# Computed shear modulus, Debye temperature, volume per atom and elastic constant C33 of crystals of space group P3m1

For 17 crystals of space group P3m1, the table gives the shear modulus, Debye temperature, volume per atom and elastic constant C33. The values come from calculations with r2SCAN, carried out in GPAW.

| crystal | shear modulus (GPa) | elastic Debye temperature (K) | volume per atom (Å³) | C33 (GPa) |
|---|---|---|---|---|
| AlGaInP3 | 45.2 | 406.6 | 22.2 | 164 |
| Cd3HgSeS3 | 15.7 | 188.6 | 26.4 | 90 |
| AlIn2Sb3 | 25.8 | 229.7 | 33.0 | 93 |
| SrAlGeH | 43.3 | 400.6 | 19.5 | 72 |
| AlGa5As6 | 46.8 | 356.3 | 22.9 | 154 |
| AlGaInAs3 | 38.5 | 319.0 | 24.7 | 138 |
| ZnCdSe2 | 20.3 | 219.2 | 25.6 | 108 |
| BaGaGeH | 38.8 | 315.9 | 21.5 | 69 |
| Si3Ge | 65.1 | 545.6 | 20.8 | 215 |
| Zn3HgSeS3 | 26.8 | 265.2 | 21.7 | 137 |
| SrGaGeH | 43.1 | 360.2 | 19.3 | 72 |
| ZnCd2Se3 | 18.3 | 204.8 | 26.6 | 98 |
| AlGaInSb3 | 29.0 | 250.1 | 30.9 | 102 |
| Si3Sn | 52.3 | 439.2 | 23.5 | 184 |
| TiSiC2 | 90.0 | 737.7 | 11.7 | 377 |
| Hg3TeSeS | 12.6 | 138.1 | 30.5 | 77 |
| KMgBiH6 | 6.5 | 185.8 | 16.0 | 24 |

- On the whole, the crystals with the higher shear modulus are also those with the higher elastic constant C33.
- Compare SrAlGeH with ZnCdSe2. The shear modulus is 43.3 GPa for SrAlGeH and 20.3 GPa for ZnCdSe2. The elastic constant C33, however, is 72 GPa for SrAlGeH and 108 GPa for ZnCdSe2, so it is lower for SrAlGeH.
- A further exception appears when BaGaGeH is compared with ZnCd2Se3. Here BaGaGeH shows the higher shear modulus (38.8 GPa against 18.3 GPa). Yet its elastic constant C33 of 69 GPa is lower than the 98 GPa found for ZnCd2Se3.
- A mean elastic constant C33 of 259 GPa holds for the 3 crystals that contain silicon. The rest have a mean of 100 GPa.
- Of all crystals in the table, TiSiC2 has the highest elastic constant C33, at 377 GPa. The lowest elastic constant C33 belongs to KMgBiH6, at 24 GPa.
- Consider AlGaInP3 164 GPa, AlGaInAs3 138 GPa, AlGaInSb3 102 GPa. These crystals differ in a single element from one group, and their elastic constant C33 drops with every step down the group.